Calculated density, maximum zone-centre phonon frequency without LO shift, minimum optical phonon frequency and minimum direct gap across crystals of space group Cmcm

Here are 12 crystals of space group Cmcm with their density, maximum zone-centre phonon frequency without LO shift, minimum optical phonon frequency and minimum direct gap. None of these numbers were measured. They come from PBE calculations run in the unnamed plane-wave code.

```json
[
  {"crystal": "LiH2ClO", "density (g/cm³)": 1.7, "max. phonon at Γ, no LO shift (cm⁻¹)": 3380.31, "min. optical phonon at Γ (cm⁻¹)": 90, "minimum direct gap (eV)": 5.38},
  {"crystal": "Na2SO4", "density (g/cm³)": 2.6, "max. phonon at Γ, no LO shift (cm⁻¹)": 1145.25, "min. optical phonon at Γ (cm⁻¹)": 41, "minimum direct gap (eV)": 5.14},
  {"crystal": "Na2MoO4", "density (g/cm³)": 3.1, "max. phonon at Γ, no LO shift (cm⁻¹)": 891.28, "min. optical phonon at Γ (cm⁻¹)": 40, "minimum direct gap (eV)": 4.45},
  {"crystal": "C", "density (g/cm³)": 3.2, "max. phonon at Γ, no LO shift (cm⁻¹)": 1322.31, "min. optical phonon at Γ (cm⁻¹)": 236, "minimum direct gap (eV)": 3.61},
  {"crystal": "MgSeO4", "density (g/cm³)": 3.6, "max. phonon at Γ, no LO shift (cm⁻¹)": 916.59, "min. optical phonon at Γ (cm⁻¹)": 113, "minimum direct gap (eV)": 3.14},
  {"crystal": "NaHO", "density (g/cm³)": 1.9, "max. phonon at Γ, no LO shift (cm⁻¹)": 3701.30, "min. optical phonon at Γ (cm⁻¹)": -146, "minimum direct gap (eV)": 2.83},
  {"crystal": "YAl2N3", "density (g/cm³)": 4.6, "max. phonon at Γ, no LO shift (cm⁻¹)": 761.10, "min. optical phonon at Γ (cm⁻¹)": -273, "minimum direct gap (eV)": 2.06},
  {"crystal": "CdSeO4", "density (g/cm³)": 4.7, "max. phonon at Γ, no LO shift (cm⁻¹)": 873.49, "min. optical phonon at Γ (cm⁻¹)": 55, "minimum direct gap (eV)": 2.05},
  {"crystal": "CsCu2Cl3", "density (g/cm³)": 3.5, "max. phonon at Γ, no LO shift (cm⁻¹)": 272.08, "min. optical phonon at Γ (cm⁻¹)": -65, "minimum direct gap (eV)": 1.90},
  {"crystal": "AsPO4", "density (g/cm³)": 3.7, "max. phonon at Γ, no LO shift (cm⁻¹)": 1084.23, "min. optical phonon at Γ (cm⁻¹)": -231, "minimum direct gap (eV)": 1.52},
  {"crystal": "YGa2N3", "density (g/cm³)": 6.3, "max. phonon at Γ, no LO shift (cm⁻¹)": 714.60, "min. optical phonon at Γ (cm⁻¹)": -280, "minimum direct gap (eV)": 0.66},
  {"crystal": "Si", "density (g/cm³)": 2.1, "max. phonon at Γ, no LO shift (cm⁻¹)": 517.69, "min. optical phonon at Γ (cm⁻¹)": 58, "minimum direct gap (eV)": 0.59}
]
```

There is a clear trend. A higher maximum zone-centre phonon frequency without LO shift tends to come with a larger minimum direct gap. A few crystals may break it. The tendency does not hold for NaHO and Na2SO4. With 3701.30 cm⁻¹ against 1145.25 cm⁻¹, NaHO has the higher maximum zone-centre phonon frequency without LO shift, but with 2.83 eV against 5.14 eV, its minimum direct gap is smaller. Split the table in two. The 3 crystals that contain sodium average 4.14 eV in minimum direct gap, the rest 2.32 eV.

Volumes from PBE tend to be a little too large. As a result, the densities come out slightly low. In the table, a negative phonon frequency stands for an imaginary one. An imaginary frequency means the structure is not stable in this form.